The minimum optical phonon frequency, bulk modulus and Young's modulus listed here for 8 crystals that contain tin are calculated values. We obtained them with rVV10 in the unnamed plane-wave code.

```
crystal,min. optical phonon at Γ (cm⁻¹),bulk modulus (GPa),Young's modulus (GPa)
SnI2 (R-3m),19.01,17.2,19
SnTe (Pnma),14.06,23.8,29
GeSnF4 (P2_1),57.91,21.7,30
Sn3Se3S (P2_1/m),27.82,33.5,38
Ge7SnSe8 (Cm),23.68,28.6,38
GeSnS2 (Pmc2_1),38.79,31.8,47
ZrSnS4 (P2/m),32.01,36.7,49
MoSnS4 (P2/m),-82.83,42.2,64
```

GeSnF4 has the highest minimum optical phonon frequency in the table, at 57.91 cm⁻¹. The lowest minimum optical phonon frequency belongs to MoSnS4, at −82.83 cm⁻¹. Within this set, there is no clear link between bulk modulus and minimum optical phonon frequency. If you separate the 3 crystals that contain germanium from the others, their mean minimum optical phonon frequency is 40.13 cm⁻¹, against 2.01 cm⁻¹ for the remainder. When a frequency in the phonon table is negative, read it as imaginary. This indicates that the crystal is not stable in the structure we computed.